For 6 films that contain silicon, the table gives the electron affinity, minimum direct gap and surface energy relative to the bulk and H2 as calculated with r2SCAN in the unnamed plane-wave code.

\begin{tabular}{lrrrrr}
\hline
crystal & crystal structure & film & electron affinity (eV) & minimum direct gap (eV) & surface energy against bulk and H2 (J/m²) \\
\hline
Si2GeSn(11-20) & P3m1 & 4.1 Å, H-capped & 2.534 & 3.38 & 0.21 \\
SiGe3Sn2(11-20) & P3m1 & 4.2 Å, H-capped & 3.050 & 2.21 & 0.29 \\
SiGe(110) & zinc blende & 13.9 Å, H-capped & 3.417 & 1.15 & 0.24 \\
Si3Sn(11-20) & R3m & 8.1 Å, H-capped & 3.428 & 1.37 & 0.11 \\
SiSn(010) & Cm & 8.4 Å, H-capped & 3.506 & 1.20 & 0.21 \\
Si2Sn(101) & I4\_1/amd & 8.0 Å, H-capped & 3.611 & 1.05 & 0.20 \\
\hline
\end{tabular}

In most cases, where the minimum direct gap is larger, the electron affinity is smaller. Si3Sn(11-20) and SiGe(110) depart from this pattern. The minimum direct gap is larger for Si3Sn(11-20) (1.37 eV) than for SiGe(110) (1.15 eV), yet the electron affinity of Si3Sn(11-20), at 3.428 eV, is larger than the 3.417 eV found for SiGe(110). Averaged over the 3 crystals that contain germanium, the electron affinity is 3.000 eV. Over the remaining crystals it is 3.515 eV.